Below are calculated minimum optical phonon frequency, volume per atom and density for 6 crystals that contain antimony. Method: AM05, program: Quantum ESPRESSO 7.5.

| crystal | structure | min. optical phonon at Γ (cm⁻¹) | volume per atom (Å³) | density (g/cm³) |
|---|---|---|---|---|
| GaInSb2 | P-4m2 | 44.7 | 31.688 | 5.61 |
| BaLiSb | P-6m2 | 69.3 | 31.259 | 4.71 |
| GaAlSb2 | P-4m2 | 58.7 | 28.958 | 4.88 |
| Ir2Sb | antifluorite | 154.4 | 17.882 | 15.67 |
| LiYRhSb | F-43m | 137.2 | 17.677 | 7.53 |
| LiScRhSb | F-43m | 162.0 | 16.077 | 7.14 |

- On the whole, volume per atom goes down as minimum optical phonon frequency goes up: where the minimum optical phonon frequency is higher, the volume per atom tends to be smaller.
- BaLiSb and GaAlSb2 go against this. BaLiSb has the higher minimum optical phonon frequency of the two (69.3 cm⁻¹ against 58.7 cm⁻¹), yet its volume per atom is larger: 31.259 Å³ against 28.958 Å³.
- Of all the crystals here, GaInSb2 has the lowest minimum optical phonon frequency, 44.7 cm⁻¹, and LiScRhSb the highest, 162.0 cm⁻¹.